### Point defects in crystals that contain oxygen: calculated maximum shift of a host atom and defect formation energy

The table lists maximum shift of a host atom and defect formation energy for 10 point defects in crystals that contain oxygen, all calculated at the PET-OMAD-S level with UPET 0.3.1.

| crystal | crystal structure | defect | max. shift of a host atom (Å) | defect formation energy (eV) |
|---|---|---|---|---|
| CsOs2O6 | Fd-3m | Os vacancy, cell of 35 atoms | 0.201 | 3.60 |
| TaAgO3 | R-3c | H interstitial, cell of 31 atoms | 0.286 | 0.29 |
| MgZnCdO3 | Cm | Zn interstitial, cell of 37 atoms | 0.370 | 2.60 |
| Ta2O5 | Cmmm | H interstitial, cell of 29 atoms | 0.411 | −0.44 |
| SnPbO3 | cubic perovskite | Sn vacancy, cell of 39 atoms | 0.431 | 9.35 |
| GeO2 | Pbcn | O interstitial, cell of 25 atoms | 0.471 | 6.51 |
| Sr2TiTaO6 | P4/mmm | Ta interstitial, cell of 31 atoms | 0.485 | 7.72 |
| SiO2 | P3_221 | H interstitial, cell of 28 atoms | 0.502 | 1.45 |
| SnO2 | P4_2/mnm | O interstitial, cell of 25 atoms | 0.726 | 4.88 |
| Ti2CO | R-3m | N interstitial, cell of 29 atoms | 1.845 | 2.01 |

The maximum shift of a host atom ranges from 0.201 Å for the Os vacancy in CsOs2O6 to 1.845 Å for the N interstitial in Ti2CO. Plotted against each other, defect formation energy and maximum shift of a host atom show no clear pattern for these crystals.

The defects are neutral. Their energies are for atoms exchanged with the pure elements.